## Calculated ionisation energy and minimum direct gap for films with (10-10) faces

With PBE+D3(BJ) in GPAW, we calculate the ionisation energy and minimum direct gap of 7 films with (10-10) faces and list them below. PBEsol supplies the relaxed structures on which these calculations rest.

```
crystal	crystal structure	film	ionisation energy (eV)	minimum direct gap (eV)
ZnS(10-10)	wurtzite	13.1 Å	6.0	2.32
Li2HCl(10-10)	R-3m	4.8 Å	5.4	3.93
CdTe(10-10)	wurtzite	7.9 Å	5.3	1.44
ZnTe(10-10)	–	7 Å, Te at the surface	5.2	1.83
GaSb(10-10)	wurtzite	3.7 Å	4.9	1.59
HgTe(10-10)	P3_121	14.3 Å	4.8	0.35
KMgSb(10-10)	P6_3mc	4.2 Å	3.5	1.49
```

Crystals with a higher ionisation energy mostly have a larger minimum direct gap as well. Compare CdTe(10-10) and GaSb(10-10). The ionisation energy of CdTe(10-10) is higher, 5.3 eV against 4.9 eV, but its minimum direct gap is smaller: 1.44 eV against 1.59 eV. On average, the minimum direct gap is 1.21 eV for the 3 crystals that contain tellurium and 2.33 eV for the others.